**Data memo: refractive index at 193 nm, extinction coefficient at 193 nm and refractive index at 589 nm of crystals of three elements**

This table collects refractive index at 193 nm, extinction coefficient at 193 nm and refractive index at 589 nm for 8 crystals of three elements, all obtained from v2-sregTM calculations in VASP. The crystal structures were relaxed beforehand with a different method, r2SCAN.

```
crystal             refractive index at 193 nm  extinction coefficient at 193 nm  refractive index at 589 nm
ZrVN2 (P4/mmm)                             2.5                               1.6                         1.9
Zr3VN4 (Pm-3m)                             2.6                               1.8                         0.8
Nb2MoO8 (Cmm2)                             1.5                               1.0                         2.8
Ag3Au3Sn2 (Pmn2_1)                         1.1                               1.7                         1.9
Ta2MoO8 (Cmm2)                             1.6                               1.2                         2.9
Ag3Au3Sn2 (Pmm2)                           1.1                               1.6                         1.9
V2MoO8 (Cmm2)                              1.9                               1.5                         3.1
ZrV3N4 (Pm-3m)                             1.9                               1.7                         1.1
```

The extinction coefficient at 193 nm and the refractive index at 589 nm tend to move in opposite directions. Where the extinction coefficient at 193 nm is higher, the refractive index at 589 nm is mostly lower. V2MoO8 departs from the tendency relative to Nb2MoO8: a higher extinction coefficient at 193 nm (1.5 against 1.0) with a higher refractive index at 589 nm (3.1 against 2.8).